## Crystals of space group P-62m that contain sulfur and their calculated density and volume per atom

Calculations with PBE in VASP 6.6.1 supply the density and volume per atom of 9 crystals of space group P-62m that contain sulfur, and these values make up the table below. The column of mean atomic masses is derived from the formulas and not from the calculations.

| crystal | mean atomic mass (u) | density (g/cm³) | volume per atom (Å³) |
|---|---|---|---|
| Dy3GaS2 | 103.6 | 6.843 | 25.13 |
| Zn2S | 54.3 | 5.103 | 17.66 |
| GaBi2Sb3S | 126.4 | 7.693 | 27.29 |
| Al3S4I | 42.0 | 2.302 | 30.30 |
| Mg2BeS3 | 25.6 | 2.236 | 19.04 |
| MgS5 | 30.8 | 2.233 | 22.88 |
| Si5S | 28.7 | 3.170 | 15.06 |
| Ga2PtS4 | 66.1 | 3.753 | 29.25 |
| BaSr2S3 | 68.1 | 2.739 | 41.30 |

A general tendency may be observed here: the higher the mean atomic mass, the higher, as a rule, the density. One exception is Al3S4I. Its mean atomic mass of 42.0 u exceeds the 28.7 u of Si5S, while its density, at 2.302 g/cm³, is lower than that of Si5S, at 3.170 g/cm³. One might expect Al3S4I, with its heavier atoms, to be the denser of the two. It is not, because each atom takes up more room: 30.30 Å³ as against 15.06 Å³ for Si5S. As density equals mean atomic mass divided by volume per atom, this is the whole explanation. The highest density in the table belongs to GaBi2Sb3S (7.693 g/cm³), the lowest to MgS5 (2.233 g/cm³). The mean density is 6.096 g/cm³ among the 3 crystals that contain gallium and 2.964 g/cm³ among the rest.